### Table of basal-plane phonon-limited resistivity at 300 K, elastic constant C12 and minimum optical phonon frequency for crystals that contain cobalt

This table collects our PBEsol results for the basal-plane phonon-limited resistivity at 300 K, elastic constant C12 and minimum optical phonon frequency of 11 crystals that contain cobalt. We run all calculations in the unnamed plane-wave code.

| crystal | structure | basal-plane phonon-limited resistivity at 300 K (μΩ cm) | C12 (GPa) | min. optical phonon at Γ (cm⁻¹) |
|---|---|---|---|---|
| TiAl5Co | P4/mmm | 10.7 | 51 | 194.2 |
| Ta2Al3Co | R-3m | 39.7 | 95 | 106.3 |
| NbCo2Rh | P4/mmm | 11.1 | 206 | 158.8 |
| AlCo2Ge2 | P-3m1 | 10.5 | 92 | 151.6 |
| TiAl2Co | P4/mmm | 15.6 | 80 | 192.3 |
| Al5Co | I4/mcm | 31.9 | 53 | 137.7 |
| AlCo2W | P4/mmm | 11.1 | 126 | 156.7 |
| Al3CoAg | P3m1 | 6.4 | 83 | 146.6 |
| AlGa2Co2 | P-3m1 | 16.4 | 108 | 150.5 |
| TiNbCo6 | P-6m2 | 17.9 | 181 | 140.7 |
| NbCo6W | P-6m2 | 17.2 | 200 | 123.5 |

NbCo2Rh has the highest elastic constant C12 in the table, 206 GPa, and TiAl5Co has the lowest elastic constant C12, 51 GPa. In this table, elastic constant C12 and minimum optical phonon frequency show no clear relation. For the remaining crystals the mean elastic constant C12 is 86 GPa, while for the 3 that contain niobium it is 196 GPa.